Using GPAW 26.7.0 with PBE+D3(BJ), I obtained change in volume per atom and distance to the site's neighbours for 9 point defects in crystals that contain selenium. These are listed in the table.

| crystal | crystal structure | defect | change in volume (%) | mean distance to neighbours (Å) |
|---|---|---|---|---|
| BiSbTe2Se | Pm | 25% P | −6.99 | 2.71 |
| TaSe2 | CdI2 type | 25% P, −3% biaxial strain in the (0001) plane | −4.10 | 2.47 |
| HfSe2 | CdI2 type | 5.56% P | −1.79 | 2.54 |
| HfSeS | P3m1 | P-doped, cell of 27 atoms | −1.61 | 2.55 |
| GaInSe2 | P-3m1 | Si-doped, −1.2% biaxial strain in the (0001) plane, cell of 32 atoms | −0.73 | 2.45 |
| ZrSe2 | CdI2 type | 5.56% Sb | −0.59 | 2.91 |
| In2SeS | P-6m2 | Ge-doped, cell of 32 atoms | −0.47 | 2.60 |
| Ga3InSe4 | P3m1 | 6.25% Sb, −1% biaxial strain in the (0001) plane | 1.24 | 2.83 |
| W4SeS7 | Pm | 12.5% Ga | 1.76 | 2.45 |

I find the largest change in volume per atom for W4SeS7 with 12.5% Ga (1.76 %) and the smallest for BiSbTe2Se with 25% P (−6.99 %). Within this set, the change in volume per atom does not follow the distance to the site's neighbours in any recognizable manner.